The table lists density of states near the Fermi level and work function for 11 films with (110) faces, calculated with PBE in SIESTA. Geometries come from a prior relaxation with LDA.

```
crystal        crystal structure                     film  DOS within 0.2 eV of the Fermi level (states/eV per atom)  work function (eV)
Fe3NiB2(110)                Fmm2                    5.3 Å                                                        0.7                4.27
Mo(110)                      bcc                    6.6 Å                                                        1.0                4.40
FeCoNiPt(110)               P4mm                    5.5 Å                                                        1.1                4.70
Fe2CoNi(110)              P4/mmm                    5.1 Å                                                        1.1                4.40
MnCo2Si(110)             Heusler                    5.8 Å                                                        0.8                4.57
MnIr(110)                 P4/mmm                    3.7 Å                                                        1.5                4.66
NiPtSi2(110)                P4mm                    9.2 Å                                                        0.2                4.75
TiNiCu(110)                 I4mm                   10.8 Å                                                        0.6                4.28
Ru(110)                      fcc                   13.2 Å                                                        1.1                4.09
AlAu2(110)                I4/mmm                    7.0 Å                                                        0.3                4.72
HgPd(110)                      –  11 Å, Hg at the surface                                                        0.4                3.85
```

- Work function and density of states near the Fermi level show no clear relation in this table.
- Although FeCoNiPt(110) and AlAu2(110) have almost equal work function (4.70 eV, 4.72 eV), the density of states near the Fermi level is 1.1 states/eV per atom for FeCoNiPt(110) and 0.3 states/eV per atom for AlAu2(110).
- At 4.75 eV, the work function of NiPtSi2(110) is the largest work function in the table. At 3.85 eV, that of HgPd(110) is the smallest work function.